Crystals that contain thorium: Fermi velocity and formation energy

We calculated the Fermi velocity and formation energy of 12 crystals that contain thorium. The method was PBEsol, and the program was VASP.

| crystal | structure | mean Fermi velocity (×10⁵ m/s) | formation energy (eV/atom) |
|---|---|---|---|
| ThSb | CsCl type | 4.1 | -0.857 |
| ThAs | CsCl type | 4.8 | -1.156 |
| ThPb | I4_1/amd | 4.0 | -0.284 |
| ThP | CsCl type | 5.2 | -1.255 |
| ThBi | CsCl type | 3.9 | -0.604 |
| ThZn2 | P6/mmm | 3.6 | -0.266 |
| ThPb | P4/mmm | 4.4 | -0.335 |
| ThCu2 | P6/mmm | 4.2 | -0.177 |
| ThGa | CsCl type | 4.4 | -0.372 |
| ThSn | CsCl type | 3.6 | -0.460 |
| ThNi2 | P6/mmm | 2.9 | -0.409 |
| ThGa | R-3m | 5.2 | -0.226 |

The data give no sign of a systematic connection between formation energy and Fermi velocity. For ThP -1.255 eV/atom, ThAs -1.156 eV/atom, ThSb -0.857 eV/atom, ThBi -0.604 eV/atom, the formation energy increases monotonically. The only change along the series is one element descending its group.